Below you will find 14 point defects in crystals that contain phosphorus, each with its distance to the site's neighbours, change in volume per atom and substitution energy as calculated in UPET with PET-OMat-S.

| crystal | crystal structure | defect | mean distance to neighbours (Å) | change in volume (%) | substitution energy (eV) |
|---|---|---|---|---|---|
| TaPO5 | C2/c | Sn-doped, cell of 28 atoms | 1.9413 | 4.3 | 5.4 |
| Al3GaSb2P2 | P-4m2 | C-doped, cell of 32 atoms | 2.0449 | −3.5 | 2.1 |
| Al2PN | P3m1 | Ga-doped, −0.5% biaxial strain in the (0001) plane, cell of 36 atoms | 2.1348 | 0.2 | 1.2 |
| LiFeP | P4/nmm | Mo-doped, cell of 24 atoms | 2.3558 | 3.2 | 1.4 |
| GaIn2P3 | P3m1 | Mg-doped, cell of 24 atoms | 2.5114 | −0.4 | −0.1 |
| Ga4In2As3P3 | P3m1 | Mg-doped, cell of 36 atoms | 2.5449 | −0.9 | −0.4 |
| Cu3PSe4 | Pmn2_1 | Sn-doped, cell of 32 atoms | 2.5741 | 2.4 | −0.9 |
| In2AsP | Pmn2_1 | Si-doped, cell of 32 atoms | 2.5821 | −0.2 | 1.3 |
| Zr2Ge2PCl | P4mm | N-doped, cell of 24 atoms | 2.6123 | −2.3 | 1.7 |
| ZrP2 | Pnma | V-doped, cell of 24 atoms | 2.6137 | −2.7 | 2.1 |
| Al5GaAs3P3 | P3m1 | Pb-doped, cell of 48 atoms | 2.6789 | 1.4 | 2.0 |
| In5AsP4 | R3m | S-doped, cell of 30 atoms | 2.6926 | 0.5 | −0.4 |
| ZrRuP | P-62m | As-doped, cell of 27 atoms | 2.7040 | 0.9 | 0.9 |
| Al4As3P | Pmm2 | Te-doped, cell of 32 atoms | 2.7062 | 1.4 | 0.5 |

The change in volume per atom is largest for Sn-doped TaPO5 (4.3 %) and smallest for C-doped Al3GaSb2P2 (−3.5 %). If you sort the crystals by change in volume per atom, the substitution energy jumps around without any clear trend. If you separate out the 3 crystals that contain zirconium, their mean change in volume per atom is −1.4 %, compared with 0.8 % for the rest.

These are neutral defects, with energies given for exchange of atoms with the pure elements.